# Table: density and volume per atom of crystals of space group P-3m1 that contain selenium

For 17 crystals of space group P-3m1 that contain selenium, the table lists density and volume per atom. These are calculated values, obtained with r2SCAN+D3(BJ) in VASP. Unlike the other values, the mean atomic mass does not depend on the calculations, only on the formula.

| crystal | density (g/cm³) | mean atomic mass (u) | volume per atom (Å³) |
|---|---|---|---|
| Pt2SeS3 | 8.128 | 94.2 | 19.2 |
| Mo2TeSe3 | 7.124 | 92.7 | 21.6 |
| Sb4SeS | 6.088 | 99.7 | 27.2 |
| ZrTaSe4 | 6.880 | 98.0 | 23.7 |
| Pt2Se3S | 8.902 | 109.9 | 20.5 |
| NbMoSe4 | 6.571 | 84.1 | 21.3 |
| TiTaSe4 | 6.892 | 90.8 | 21.9 |
| ZnHgSe2 | 6.848 | 106.0 | 25.7 |
| HfTiSe4 | 6.386 | 90.4 | 23.5 |
| ZrHf2TiSe8 | 6.395 | 94.0 | 24.4 |
| HfVSe4 | 6.659 | 90.9 | 22.7 |
| Pt2SnSe6 | 7.967 | 109.2 | 22.8 |
| Sn2SeS3 | 4.790 | 68.8 | 23.8 |
| Nd2SeO2 | 6.971 | 79.9 | 19.0 |
| In4Se3S | 5.239 | 91.0 | 28.9 |
| SnTeSe | 6.238 | 108.4 | 28.9 |
| Zr3Se4S2 | 4.909 | 72.6 | 24.6 |

If you compare two crystals, the one with the larger volume per atom usually has the lower density. There are exceptions, such as ZnHgSe2 compared with HfTiSe4. The volume per atom is larger for ZnHgSe2, at 25.7 Å³ rather than 23.5 Å³, and yet the density is higher, at 6.848 g/cm³ rather than 6.386 g/cm³. Although ZnHgSe2 has more volume per atom than HfTiSe4, it is still denser, because its mean atomic mass is higher: 106.0 u compared with 90.4 u. The density is highest for Pt2Se3S, at 8.902 g/cm³, and lowest for Sn2SeS3, at 4.790 g/cm³.